Effective electron mass and band gap of sheets that contain zirconium

We calculated the effective electron mass and band gap of 9 sheets that contain zirconium with PBEsol in GPAW 26.7.0. The results are collected in the table below.

```
crystal,electron mass (mₑ),band gap (eV)
Zr2HfSnO8,0.4,2.7
ZrPtSn2S8,0.4,1.0
ZrSn2S6,0.6,0.9
ZrHfTiSnS8,0.4,0.7
Zr2TiSnS8,0.4,0.6
ZrPtSn2Se4S4,0.4,0.6
Zr8TeSe3S12,0.4,0.4
ZrTiSn2Se8,1.0,0.4
Zr3HfSe6S2,0.3,0.4
```

For these crystals, the band gap and the effective electron mass are not related in any obvious way. The mean band gap is 0.5 eV for the 4 crystals that contain selenium and 1.2 eV for the crystals that do not.